**Computed Fermi velocities for crystals that contain silicon**

Listed below are 9 crystals that contain silicon together with their Fermi velocities. These values were obtained from calculations with revTPSS performed in VASP. Structural relaxation had been carried out separately, with r2SCAN, prior to these calculations. The column for the mean atomic mass was determined by the formula of each compound, not by the calculations. The calculations themselves did not show that all the crystals were attainable, and some were known only as theoretical structures.

```
crystal   structure  mean Fermi velocity (×10⁵ m/s)  mean atomic mass (u)
Hf2SiGe        Pmmm                           4.798                114.42
TaWSiC          R3m                           4.195                101.22
SiSn      rock salt                          12.946                 73.40
ZrNbSiGe       Pmmm                           5.247                 71.21
TaVSiC          R3m                           3.499                 68.00
TiWSiC          R3m                           3.737                 67.95
NbVSi2         R-3m                           3.869                 50.00
Ti2SiGe        Pmmm                           3.679                 49.11
CaSi           Cmcm                           3.461                 34.08
```

Of the crystals in the table, SiSn had the highest Fermi velocity, at 12.946 ×10⁵ m/s, and CaSi the lowest, at 3.461 ×10⁵ m/s. A tendency was apparent for the mean atomic mass to be higher in crystals whose Fermi velocity was higher. This did not hold for SiSn and Hf2SiGe. The Fermi velocity of SiSn, 12.946 ×10⁵ m/s, exceeded that of Hf2SiGe, 4.798 ×10⁵ m/s, but the mean atomic mass of SiSn was lower, at 73.40 u against 114.42 u. The tendency was also broken by ZrNbSiGe, whose Fermi velocity of 5.247 ×10⁵ m/s was higher than the 4.195 ×10⁵ m/s of TaWSiC, even though its mean atomic mass was lower, at 71.21 u compared with 101.22 u for TaWSiC. For TaVSiC and CaSi, the Fermi velocity nearly coincided (3.499 ×10⁵ m/s against 3.461 ×10⁵ m/s), but the mean atomic mass did not (68.00 u against 34.08 u).